## Data set of tin interstitials with maximum shift of a host atom and maximum gap near the Fermi level

In this table, 7 tin interstitials appear with their maximum shift of a host atom and maximum gap near the Fermi level. None of the numbers were measured. All were calculated with PBE in VASP 6.6.1.

```
crystal    crystal structure                             defect  max. shift of a host atom (Å)  max. gap near the Fermi level (eV)
CdSnF6                   R-3  Sn interstitial, cell of 33 atoms                            1.0                                1.83
ZnCdSnO4                Pmma  Sn interstitial, cell of 29 atoms                            1.4                                1.06
MgZnSn2O6                 R3  Sn interstitial, cell of 41 atoms                            1.2                                0.89
Cs2SnI6                Fm-3m  Sn interstitial, cell of 37 atoms                            0.7                                0.78
Si4SnC5                  R3m  Sn interstitial, cell of 31 atoms                            1.5                                0.64
Si5SnC6                 P3m1  Sn interstitial, cell of 37 atoms                            1.5                                0.42
Cu2ZnSnS4                I-4  Sn interstitial, cell of 33 atoms                            1.9                                0.41
```

The largest maximum gap near the Fermi level in the table belongs to the Sn interstitial in CdSnF6, at 1.83 eV, and the smallest to the Sn interstitial in Cu2ZnSnS4, at 0.41 eV. Sorting by maximum shift of a host atom brings out a trend: the maximum gap near the Fermi level is mostly smaller where the maximum shift of a host atom is larger, even if not in every case. One exception is the Sn interstitial in ZnCdSnO4: its maximum shift of a host atom is larger than that of the Sn interstitial in Cs2SnI6 (1.4 Å against 0.7 Å), yet its maximum gap near the Fermi level is larger, at 1.06 eV against 0.78 eV.